The table below lists the density and mean nearest-neighbour distance of 14 crystals that contain aluminium. I calculated all values with revPBE+D3(BJ) in GPAW 26.7.0.

```
crystal   structure  density (g/cm³)  mean nearest-neighbour distance (Å)
MgAl2C2       P-3m1              3.1                               2.0875
AlCu         P4/mmm              6.0                               2.5442
GaAlSb2        P3m1              5.0                               2.6410
AlH3          Fd-3m              1.1                               1.7106
AlInSbAs       Pmm2              5.0                               2.5668
Al2GaP3        P3m1              3.0                               2.3510
Al3InN4        P3m1              4.5                               1.9128
AlH3           R-3c              1.6                               1.7082
AlGaH6         Imma              1.8                               1.7299
Al2GaSb3       P3m1              4.8                               2.6438
AlP        wurtzite              2.4                               2.3481
Al2GaAs3       P3m1              4.3                               2.4450
Al2SeS        P-6m2              3.1                               2.3784
AlGaBiSb       P3m1              5.9                               2.6750
```

The density is highest for AlCu, with 6.0 g/cm³, and lowest for AlH3 (Fd-3m), with 1.1 g/cm³. In most cases, the crystal with the larger mean nearest-neighbour distance also has the higher density. The tendency does not hold for Al2GaP3 and Al3InN4: although the mean nearest-neighbour distance of Al2GaP3 (2.3510 Å) is larger than that of Al3InN4 (1.9128 Å), the density of Al2GaP3 (3.0 g/cm³) is lower than that of Al3InN4 (4.5 g/cm³). Of the crystals in the table, 3 contain hydrogen. Their mean density is 1.5 g/cm³, against 4.3 g/cm³ for the remaining ones. In the series Al2GaP3 3.0 g/cm³, Al2GaAs3 4.3 g/cm³, Al2GaSb3 4.8 g/cm³, one element moves down its group and the density increases every time.